Computed maximum atomic spin moments of selected crystals of space group R-3m that contain oxygen

For 11 crystals of space group R-3m that contain oxygen, the maximum atomic spin moments were calculated with r2SCAN, using VASP, and are listed in the table. The structures used here come from an earlier relaxation with PBE+U. Unlike the other columns, the mean atomic mass is taken from the formula, not calculated.

| crystal | max. spin moment of an atom (μB) | mean atomic mass (u) |
|---|---|---|
| KVTl6O6 | 0.00 | 100.9 |
| NiOs2O6 | 1.53 | 59.5 |
| Ba2CrTeO6 | 2.87 | 55.0 |
| Ba2VTeO6 | 2.55 | 54.9 |
| Zn2Co3BiO8 | 2.84 | 46.0 |
| K2NiTe2O6 | 1.69 | 44.4 |
| SrMn3CoO8 | 2.95 | 33.8 |
| Li4Cr3BiO8 | 2.90 | 32.5 |
| Mn3Cr2FeO8 | 4.39 | 32.3 |
| Na2Mn3AsO8 | 3.78 | 29.6 |
| Li5CrFe4O10 | 4.12 | 23.5 |

At 4.39 μB, the maximum atomic spin moment of Mn3Cr2FeO8 is the largest in the set. At the other end is KVTl6O6, with 0.00 μB. In most cases, a crystal whose mean atomic mass is higher has a smaller maximum atomic spin moment. The trend does not hold for Ba2CrTeO6 and K2NiTe2O6. Although Ba2CrTeO6 has a higher mean atomic mass (55.0 u versus 44.4 u), its maximum atomic spin moment is larger, at 2.87 μB compared with 1.69 μB. Of the crystals listed, 3 contain manganese. Their mean maximum atomic spin moment is 3.71 μB, compared with 2.31 μB for the others.

Some of these crystals exist only on paper, and calculations of this kind do not show which of them can be made.